The table below lists the electron affinity, ionisation energy and band gap of 8 films with (110) faces, all calculated with PBEsol in GPAW. Before these calculations, all structures were relaxed with PBE.

| crystal | crystal structure | film | electron affinity (eV) | ionisation energy (eV) | band gap (eV) |
|---|---|---|---|---|---|
| AlSb(110) | zinc blende | 8.8 Å | 4.2 | 4.92 | 0.753 |
| MgO(110) | rock salt | 4.5 Å | 3.3 | 4.56 | 1.238 |
| SiC(110) | zinc blende | 15.5 Å, H-capped | 3.4 | 4.96 | 1.604 |
| GeO2(110) | rutile | 6.3 Å | 6.4 | 7.98 | 1.614 |
| In2Si2O7(110) | C2/m | 15.7 Å | 5.1 | 7.29 | 2.147 |
| CaV2O6(110) | C2/m | 3.5 Å | 4.5 | 6.98 | 2.505 |
| CaHF(110) | half-Heusler | 7.7 Å | 0.8 | 4.96 | 4.170 |
| HfSiO4(110) | I4_1/amd | 11.7 Å | 3.5 | 7.91 | 4.447 |

There is a general tendency for the ionisation energy to be higher in crystals whose electron affinity is larger. The tendency does not hold for every pair. CaV2O6(110) has the larger electron affinity (4.5 eV against 3.5 eV for HfSiO4(110)), yet its ionisation energy of 6.98 eV is lower than that of HfSiO4(110), at 7.91 eV. Among the 5 crystals that contain oxygen, the electron affinity averages 4.6 eV, whereas the others give a mean of 2.8 eV.